## Band gaps for a set of crystals of space group R3m

The table lists the band gaps of 9 crystals of space group R3m, calculated with r2SCAN+rVV10 in VASP 6.6.1. The geometries were taken from earlier relaxations with PBEsol. The mean atomic mass is not a result of the calculations. It follows directly from the chemical formula.

| crystal | band gap (eV) | mean atomic mass (u) |
|---|---|---|
| Ta4W3 | 0.0 | 182 |
| GeBi2Te2Se2 | 0.0 | 129 |
| Mg3HgTe4 | 1.1 | 98 |
| AlInSbP | 0.0 | 74 |
| TiTaCN | 0.0 | 64 |
| Ga5As3P2 | 1.3 | 64 |
| Al4Sb3P | 0.6 | 63 |
| GaAlN2 | 3.2 | 31 |
| TiSi3C4 | 1.4 | 23 |

There is a tendency for the mean atomic mass to be lower in crystals whose band gap is larger. This does not hold for Mg3HgTe4 and TiTaCN: Mg3HgTe4 has the larger band gap of the two, 1.1 eV compared with 0.0 eV, while its mean atomic mass of 98 u is higher than the 64 u of TiTaCN.

Whether all of these crystals can actually be made is not shown by such calculations. Several exist only on paper.